**Films that contain magnesium: calculated band gap, ionisation energy and electron affinity**

The table below lists the band gap, ionisation energy and electron affinity of 15 films that contain magnesium, all calculated with LDA in GPAW 26.7.0. We start from structures that had already been relaxed with r2SCAN.

| crystal | crystal structure | film | band gap (eV) | ionisation energy (eV) | electron affinity (eV) |
|---|---|---|---|---|---|
| Mg2Si(111) | antifluorite | 3.7 Å | 0.712 | 3.800 | 3.09 |
| Mg5ZnO6(010) | Cmmm | 6.3 Å | 2.321 | 4.763 | 2.44 |
| MgPbS2(010) | Pmmn | 17.1 Å | 1.324 | 4.819 | 3.49 |
| MgBe2As2(11-20) | P-3m1 | 11.3 Å | 0.881 | 4.883 | 4.00 |
| MgPbTeSe(11-20) | R3m | 6.4 Å | 0.690 | 4.903 | 4.21 |
| Mg2SeS(100) | Pmmn | 9.4 Å | 0.858 | 5.185 | 4.33 |
| MgZnO2(11-20) | P-6m2 | 3.5 Å | 1.558 | 5.221 | 3.66 |
| MgZnTe2(11-20) | R3m | 8.8 Å | 1.986 | 5.724 | 3.74 |
| MgCd2Te2Se(11-20) | P3m1 | 8.9 Å | 1.597 | 5.733 | 4.14 |
| MgZn2Te3(11-20) | P3m1 | 4.4 Å | 2.442 | 5.798 | 3.36 |
| MgBeSe2(11-20) | P3m1 | 11.6 Å | 2.785 | 5.954 | 3.17 |
| MgSe(110) | zinc blende | 16.8 Å | 2.544 | 6.404 | 3.86 |
| MgZn2CdS4(010) | Cm | 5.9 Å | 2.416 | 6.415 | 4.00 |
| MgSiO3(001) | C2/c | 9.8 Å | 3.111 | 6.471 | 3.36 |
| MgC2(001) | I4/mmm | 14.1 Å | 1.986 | 6.987 | 5.00 |

- The band gap is largest for MgSiO3(001), at 3.111 eV, and smallest for MgPbTeSe(11-20), at 0.690 eV.
- There is a general tendency for the band gap to be larger in crystals whose ionisation energy is higher, even if not every pair follows it.
- One exception is Mg2SeS(100) compared with Mg5ZnO6(010). Its ionisation energy of 5.185 eV exceeds the 4.763 eV of Mg5ZnO6(010), while its band gap of 0.858 eV is smaller than the 2.321 eV of Mg5ZnO6(010).
- Once more the tendency fails for MgC2(001) and MgBeSe2(11-20). Of the two, MgC2(001) shows the higher ionisation energy, 6.987 eV against 5.954 eV, but MgC2(001)'s band gap of 1.986 eV is smaller than the value of 2.785 eV obtained for MgBeSe2(11-20).
- Although the ionisation energy of Mg5ZnO6(010) (4.763 eV) is close to that of MgPbS2(010) (4.819 eV), the two crystals differ clearly in band gap, with 2.321 eV and 1.324 eV.